## Selected films that contain nitrogen and their calculated electron affinity and minimum direct gap

For 6 films that contain nitrogen, the electron affinity and minimum direct gap given here were obtained from calculations with HISS, performed in the unnamed code. The calculations rest on crystal structures obtained beforehand by relaxation with HSE06.

| crystal | crystal structure | film | electron affinity (eV) | minimum direct gap (eV) |
|---|---|---|---|---|
| Ba3ZnN2O(110) | P4/mmm | 14.4 Å | 1.5 | 1.6 |
| Zn2GaNO2(100) | Cmc2_1 | 4.8 Å | 2.8 | 3.8 |
| ZrZnN2(11-20) | P3m1 | 9.8 Å | 1.4 | 3.7 |
| ZnCN2(110) | I-42d | 15.5 Å | 2.3 | 5.5 |
| CdSiN2(010) | Pna2_1 | 16.7 Å | 3.2 | 3.7 |
| TaZn2N3(100) | Cmc2_1 | 4.9 Å | 2.7 | 4.2 |

No evident connection between the electron affinity and the minimum direct gap can be discerned in these data. The largest electron affinity in the table belongs to CdSiN2(010), with 3.2 eV. The smallest electron affinity is that of ZrZnN2(11-20), with 1.4 eV.